**Results for nitrogen interstitials in crystals that contain nitrogen: defect formation energy and maximum shift of a host atom**

For 11 nitrogen interstitials in crystals that contain nitrogen, I calculated the defect formation energy and maximum shift of a host atom with SevenNet-0+D3(BJ), using SevenNet. The values are collected below.

| crystal | crystal structure | defect | defect formation energy (eV) | max. shift of a host atom (Å) |
|---|---|---|---|---|
| Si2GeN4 | P2_1/m | N interstitial, cell of 29 atoms | 3.657 | 0.87 |
| AlN | wurtzite | N interstitial, cell of 37 atoms | 3.494 | 0.60 |
| YSc2In3N6 | P3m1 | N interstitial, cell of 37 atoms | 1.792 | 0.57 |
| Si3N4 | I-43d | N interstitial, cell of 29 atoms | 4.359 | 0.68 |
| Al3NO3 | R-3m | N interstitial, cell of 29 atoms | 4.054 | 0.36 |
| Al2GaBN4 | Aem2 | N interstitial, cell of 33 atoms | 3.154 | 0.60 |
| Al6P5N | P31m | N interstitial, cell of 37 atoms | 0.301 | 0.57 |
| Si4SeN4O | Cm | N interstitial, cell of 31 atoms | 3.376 | 0.58 |
| Hf3N4 | I-43d | N interstitial, cell of 29 atoms | 2.938 | 0.50 |
| YSc3AlN5 | R3m | N interstitial, cell of 31 atoms | 1.656 | 0.58 |
| BN | wurtzite | N interstitial, cell of 37 atoms | 8.717 | 0.55 |

The defect formation energy does not follow the maximum shift of a host atom in any recognisable pattern here.

These are neutral defects. Their energies correspond to atoms being exchanged with the pure elements.